Calculated density, mean nearest-neighbour distance and band gap for crystals that contain silicon

Using PBEsol+D3(BJ) in VASP 6.6.1, the density, mean nearest-neighbour distance and band gap were calculated for 12 crystals that contain silicon, and the results are tabulated below.

```
crystal                density (g/cm³)  mean nearest-neighbour distance (Å)  band gap (eV)
SiSnPb8 (Cm)                      8.18                               2.8243          0.000
Si2PbC3 (Imm2)                    6.74                               1.9268          0.654
ZnIn2SiO6 (P-6m2)                 6.11                               1.8976          0.000
SnSiO4 (Cmmm)                     5.92                               1.8320          2.197
SiGe2Sn3 (P3m1)                   5.33                               2.6048          0.000
SiGeO4 (P-42_1m)                  5.30                               1.7935          2.915
SiGeO4 (Cmmm)                     5.30                               1.8035          3.000
SiGeO4 (I4_1md)                   5.28                               1.7883          2.967
CdSiN2 (P-6m2)                    5.09                               1.9370          0.000
ZnSiN2 (P-6m2)                    4.52                               1.7990          0.000
SrAlSiH (P3m1)                    3.39                               2.1033          0.322
LiAlSi (half-Heusler)             2.08                               2.5248          0.000
```

- On the whole, the band gap falls as the mean nearest-neighbour distance rises.
- For Si2PbC3 and ZnSiN2 the order is different: Si2PbC3 has the larger mean nearest-neighbour distance (1.9268 Å versus 1.7990 Å), while its band gap (0.654 eV) is larger than that of ZnSiN2 (0.000 eV).
- With mean nearest-neighbour distance values of 1.8035 Å and 1.7990 Å, SiGeO4 (Cmmm) and ZnSiN2 are nearly matched, while their band gap values of 3.000 eV and 0.000 eV are not.